Crystals of two elements: minimum optical phonon frequency and formation energy

Below are calculated values of the minimum optical phonon frequency and formation energy for 13 crystals of two elements. The method throughout was PBEsol, run in VASP 6.6.1.

<table>
<tr><th>crystal</th><th>min. optical phonon at Γ (cm⁻¹)</th><th>formation energy (eV/atom)</th></tr>
<tr><td>Al2Pt (antifluorite)</td><td>239.0</td><td>-0.876</td></tr>
<tr><td>TaNb3 (Fm-3m)</td><td>144.7</td><td>-0.003</td></tr>
<tr><td>LuPd3 (Cu3Au type)</td><td>117.3</td><td>-0.941</td></tr>
<tr><td>ThCo2 (cubic Laves)</td><td>100.9</td><td>-0.242</td></tr>
<tr><td>HfO2 (rutile)</td><td>96.3</td><td>-3.632</td></tr>
<tr><td>In2Ir (P4/mmm)</td><td>89.2</td><td>-0.115</td></tr>
<tr><td>Ru3Sb (Pmmn)</td><td>87.5</td><td>0.157</td></tr>
<tr><td>Cu2Sb (P4/nmm)</td><td>81.4</td><td>-0.004</td></tr>
<tr><td>Hf2Ga (I4/mcm)</td><td>79.2</td><td>-0.438</td></tr>
<tr><td>Zr3Pd5 (P4/mmm)</td><td>58.7</td><td>-0.752</td></tr>
<tr><td>SrSn3 (Cu3Au type)</td><td>-35.0</td><td>-0.466</td></tr>
<tr><td>CaHg5 (P6/mmm)</td><td>-39.9</td><td>-0.190</td></tr>
<tr><td>NaO (P4_2/mmc)</td><td>-792.1</td><td>-0.695</td></tr>
</table>

The highest minimum optical phonon frequency in the table belongs to Al2Pt (239.0 cm⁻¹), and the lowest to NaO (-792.1 cm⁻¹). As far as this table goes, knowing the minimum optical phonon frequency of a crystal tells one little about its formation energy. A minus sign on a phonon frequency in this table marks it as imaginary, and a structure with such a frequency is not stable in this form.